# Comparison of density of states near the Fermi level and substitution energy across point defects in crystals that contain aluminium

This page collects the density of states near the Fermi level and substitution energy of 21 point defects in crystals that contain aluminium, as calculated with r2SCAN in GPAW 26.7.0.

```
crystal      crystal structure                      defect  DOS within 0.4 eV of the Fermi level (states/eV per atom)  substitution energy (eV)
YAl3                  P6_3/mmc  Ga-doped, cell of 24 atoms                                                      0.301                     -0.14
TiTaAl6                   Cmmm  Mo-doped, cell of 32 atoms                                                      0.282                     -0.02
Nb3Al                    Pm-3n  Ta-doped, cell of 32 atoms                                                      1.171                      0.06
Hf3TiAl2C2                P3m1  Nb-doped, cell of 32 atoms                                                      0.307                      0.10
TiAl3                   I4/mmm  Hf-doped, cell of 36 atoms                                                      0.399                      0.14
V2AlC                 P6_3/mmc  Nb-doped, cell of 32 atoms                                                      0.520                      0.24
TiAl6Mo                   C2/m  Zn-doped, cell of 24 atoms                                                      0.269                      0.26
SrAl2Si2                 P-3m1  Ga-doped, cell of 30 atoms                                                      0.108                      0.28
Al4NiCu                   P3m1  Si-doped, cell of 24 atoms                                                      0.343                      0.34
TiNbAl5Cu               P4/mmm  Ta-doped, cell of 32 atoms                                                      0.638                      0.34
Al3Cu2                  I4/mmm  Ge-doped, cell of 25 atoms                                                      0.307                      0.57
Al6CuPt                 P4/mmm  In-doped, cell of 32 atoms                                                      0.339                      0.73
AlCo2Si2                 P-3m1  Ge-doped, cell of 45 atoms                                                      0.301                      0.96
TiTaAl12Mo2             I4/mmm  Ge-doped, cell of 32 atoms                                                      0.343                      1.22
TiNbAl6                 P4/mmm  Sn-doped, cell of 32 atoms                                                      0.277                      1.22
LuAl2              cubic Laves  Sr-doped, cell of 24 atoms                                                      0.443                      1.36
Al10WMo                   P312  Cd-doped, cell of 36 atoms                                                      0.205                      1.56
AlCuPt2                 P4/mmm  Ge-doped, cell of 32 atoms                                                      0.200                      1.75
Al                      I4/mmm  Pb-doped, cell of 36 atoms                                                      0.392                      1.78
Zr2Al4C5                  R-3m  Mo-doped, cell of 33 atoms                                                      0.185                      2.41
Nb4Al2CN                 P-3m1  Bi-doped, cell of 32 atoms                                                      0.395                      5.72
```

There is no clear trend linking the substitution energy to the density of states near the Fermi level in this set.